### Calculated mean nearest-neighbour distance, bulk modulus, shear modulus and Poisson's ratio for crystals of space group P3m1

For 14 crystals of space group P3m1 I computed the mean nearest-neighbour distance, bulk modulus, shear modulus and Poisson's ratio with SevenNet-0 in SevenNet, and the results are collected in the table below.

```
crystal     mean nearest-neighbour distance (Å)  bulk modulus (GPa)  shear modulus (GPa)  Poisson's ratio
AlAuTe2                                    2.66               44.37                 8.88            0.406
Cd5HgSe2S4                                 2.59               47.72                13.79            0.368
Li3LaSbP                                   2.72               50.32                22.75            0.303
AlGa2SbAs2                                 2.51               52.83                22.22            0.316
Cu7HgTe2S6                                 2.30               72.04                 9.15            0.439
InNiCu                                     2.55              121.72                17.08            0.433
Co3Pd4Sn4                                  2.61              129.37                19.09            0.430
Ta2Cu3Ag                                   2.70              131.63                23.27            0.416
Al3InC2O2                                  1.95              135.64                49.73            0.337
InCoCu                                     2.57              138.22                40.24            0.367
TiTaNb2Co8                                 2.49              212.27                48.13            0.395
TaWMoP3                                    2.47              221.31                62.92            0.370
NbVCN                                      2.14              267.34               103.04            0.329
TaWCN                                      2.21              306.26                90.63            0.365
```

Crystals with a higher bulk modulus tend to have a higher shear modulus as well, though the trend is not strict. This does not hold for InNiCu and Li3LaSbP: the bulk modulus of InNiCu is higher (121.72 GPa compared with 50.32 GPa), but its shear modulus is lower, 17.08 GPa against 22.75 GPa. The shear modulus is highest for NbVCN, at 103.04 GPa, and lowest for AlAuTe2, at 8.88 GPa. For the 3 crystals that contain carbon, the mean shear modulus is 81.13 GPa. The rest of the table averages 26.14 GPa.